The Young's modulus, volume per atom and Poisson's ratio of 8 crystals that contain selenium appear in the table that follows. They come from calculations with PET-MAD-S 1.6, carried out in UPET 0.3.1. The mean atomic mass is not a result of the calculations. It follows directly from the chemical formula.

```
crystal,structure,Young's modulus (GPa),volume per atom (Å³),Poisson's ratio,mean atomic mass (u)
CaMgInAgSe4,I-4,26.80,29.2,0.3950,75.4
Cd2Hg2SeS3,Pmm2,37.12,26.6,0.3854,100.1
Cd10Te8SeS,Cm,34.39,33.5,0.3567,112.8
Mg6Te5Se,Cm,37.12,32.4,0.3339,71.9
Lu2SeS,P4/mmm,112.44,20.8,0.3025,115.2
Sn4TeSe2S5,Cm,59.72,25.7,0.2697,76.7
AlGaHgSe4,I-4,53.29,26.2,0.2590,87.6
GeSnTeSe,P4/mmm,70.89,27.3,0.2461,99.5
```

No crystal in the table exceeds the Young's modulus of Lu2SeS, which is 112.44 GPa, and none falls below that of CaMgInAgSe4, which is 26.80 GPa. As a general tendency, where the Poisson's ratio is higher, the Young's modulus is lower. This does not hold for every pair. Although the Poisson's ratio of Lu2SeS (0.3025) is higher than that of AlGaHgSe4 (0.2590), the Young's modulus of Lu2SeS is higher: 112.44 GPa against 53.29 GPa.